# The change in volume per atom, distance to the site's neighbours and maximum gap near the Fermi level of tantalum-doped crystals from calculation

Collected below are the change in volume per atom, distance to the site's neighbours and maximum gap near the Fermi level of 8 tantalum-doped crystals, obtained from PBE+D3(BJ) calculations carried out with VASP.

```json
[
  {"crystal": "HfSeS", "crystal structure": "P3m1", "defect": "Ta-doped, cell of 27 atoms", "change in volume (%)": -2.002, "mean distance to neighbours (Å)": 2.5421, "max. gap near the Fermi level (eV)": 0.2},
  {"crystal": "ZrSn2S6", "crystal structure": "P-3m1", "defect": "Ta-doped, cell of 36 atoms", "change in volume (%)": -1.607, "mean distance to neighbours (Å)": 2.4868, "max. gap near the Fermi level (eV)": 0.5},
  {"crystal": "TiSn2S6", "crystal structure": "P-3m1", "defect": "Ta-doped, cell of 36 atoms", "change in volume (%)": -0.072, "mean distance to neighbours (Å)": 2.4808, "max. gap near the Fermi level (eV)": 0.4},
  {"crystal": "WSeS", "crystal structure": "P3m1", "defect": "Ta-doped, cell of 36 atoms", "change in volume (%)": 0.039, "mean distance to neighbours (Å)": 2.4467, "max. gap near the Fermi level (eV)": 0.5},
  {"crystal": "WMoS4", "crystal structure": "R3m", "defect": "Ta-doped, cell of 24 atoms", "change in volume (%)": 0.067, "mean distance to neighbours (Å)": 2.4286, "max. gap near the Fermi level (eV)": 0.7},
  {"crystal": "Mo4Se3S5", "crystal structure": "P3m1", "defect": "Ta-doped, cell of 36 atoms", "change in volume (%)": 0.189, "mean distance to neighbours (Å)": 2.4422, "max. gap near the Fermi level (eV)": 0.3},
  {"crystal": "KNbCl6", "crystal structure": "P2_1", "defect": "Ta-doped, cell of 32 atoms", "change in volume (%)": 0.215, "mean distance to neighbours (Å)": 2.3659, "max. gap near the Fermi level (eV)": 2.2},
  {"crystal": "MoS2", "crystal structure": "P6_3/mmc", "defect": "Ta-doped, cell of 24 atoms", "change in volume (%)": 0.510, "mean distance to neighbours (Å)": 2.4287, "max. gap near the Fermi level (eV)": 0.6}
]
```

Crystals with a larger distance to the site's neighbours tend to have a smaller maximum gap near the Fermi level. The tendency is not without exceptions. Thus Ta-doped ZrSn2S6 has a larger distance to the site's neighbours than Ta-doped Mo4Se3S5 (2.4868 Å against 2.4422 Å), yet its maximum gap near the Fermi level is larger: 0.5 eV compared with 0.3 eV. Within this set, Ta-doped KNbCl6 shows the largest maximum gap near the Fermi level and Ta-doped HfSeS the smallest.